### Elastic constant C12, elastic constant C11, density of states near the Fermi level and Poisson's ratio of crystals that contain indium

The table holds 8 crystals that contain indium with their elastic constant C12, elastic constant C11, density of states near the Fermi level and Poisson's ratio, all calculated with PBEsol using VASP.

| crystal | structure | C12 (GPa) | C11 (GPa) | DOS within 0.2 eV of the Fermi level (states/eV per atom) | Poisson's ratio |
|---|---|---|---|---|---|
| Lu2MgIn | Heusler | 55 | 71.7 | 0.68 | 0.2928 |
| Li2InAg | Heusler | 40 | 53.2 | 0.30 | 0.2987 |
| LuInPd2 | Heusler | 112 | 157.8 | 0.46 | 0.3571 |
| HfInPd2 | Heusler | 155 | 186.1 | 0.58 | 0.3865 |
| AlInPt | half-Heusler | 104 | 162.7 | 0.38 | 0.3918 |
| InW3 | Fm-3m | 249 | 256.4 | 0.78 | 0.4094 |
| InMo3 | Fm-3m | 214 | 237.2 | 0.81 | 0.4130 |
| InNi2Sb | Heusler | 113 | 146.0 | 0.52 | 0.4651 |

I get the lowest density of states near the Fermi level for Li2InAg (0.30 states/eV per atom) and the highest density of states near the Fermi level for InMo3 (0.81 states/eV per atom). On the whole the elastic constant C12 goes up with the density of states near the Fermi level, with some exceptions. Compare Lu2MgIn and LuInPd2. The density of states near the Fermi level of Lu2MgIn is higher (0.68 states/eV per atom against 0.46 states/eV per atom), and still its elastic constant C12 is lower (55 GPa against 112 GPa).